# Calculated minimum direct gaps of crystals that contain selenium

In the following table, 11 crystals that contain selenium are compared by their minimum direct gaps, as calculated with PBEsol in GPAW 26.7.0. The calculations start from structures previously relaxed with r2SCAN. Unlike the other columns, the mean atomic mass is derived from the formula rather than from the calculations.

```
crystal,structure,minimum direct gap (eV),mean atomic mass (u)
PtSnSe4,Imma,0.425,105
Sc2GeTe2Se2,I-4m2,0.447,82
Cd3Se2S,Imm2,0.575,88
Al4Cu2AsPSe4,C222,0.717,55
Cd4SeS3,P-43m,0.813,78
Y2Si2Se7,C2/m,0.902,72
ZnCd2SeS2,Imm2,0.992,72
MgCd5SeS5,P31m,1.215,69
AlCuSeS,P-4,1.290,50
CdSeO4,Pmn2_1,2.309,43
Ca3SeS2,P-6m2,2.533,44
```

Among these crystals, Ca3SeS2 shows the largest minimum direct gap (2.533 eV), while PtSnSe4 shows the smallest (0.425 eV). In most cases, a crystal with a higher mean atomic mass than another has the smaller minimum direct gap of the two. Against this tendency, the minimum direct gap of ZnCd2SeS2 is larger than that of Al4Cu2AsPSe4, 0.992 eV as opposed to 0.717 eV, even though ZnCd2SeS2 has the higher mean atomic mass of the two (72 u as opposed to 55 u).